A survey of elastic constant C12 and lattice parameter c in crystals of space group I-42m

The table below lists the calculated elastic constant C12 and lattice parameter c of 7 crystals of space group I-42m, obtained with PBE in CP2K 2026.2.

```json
[
  {"crystal": "In4SbAs2P", "C12 (GPa)": 36.22, "c (Å)": 12.47},
  {"crystal": "Ga4SbAs2P", "C12 (GPa)": 39.13, "c (Å)": 11.60},
  {"crystal": "Al4SbAs2P", "C12 (GPa)": 46.02, "c (Å)": 11.57},
  {"crystal": "GaCd2CuS4", "C12 (GPa)": 49.35, "c (Å)": 11.44},
  {"crystal": "HfCu2HgS4", "C12 (GPa)": 59.03, "c (Å)": 11.02},
  {"crystal": "BaSrZr2O6", "C12 (GPa)": 77.28, "c (Å)": 8.48},
  {"crystal": "BaSrHf2O6", "C12 (GPa)": 80.33, "c (Å)": 8.35}
]
```

Here the order by lattice parameter c runs exactly opposite to the order by elastic constant C12. Of the crystals in the table, 3 contain phosphorus. Their mean elastic constant C12 is 40.46 GPa, against 66.50 GPa for the others.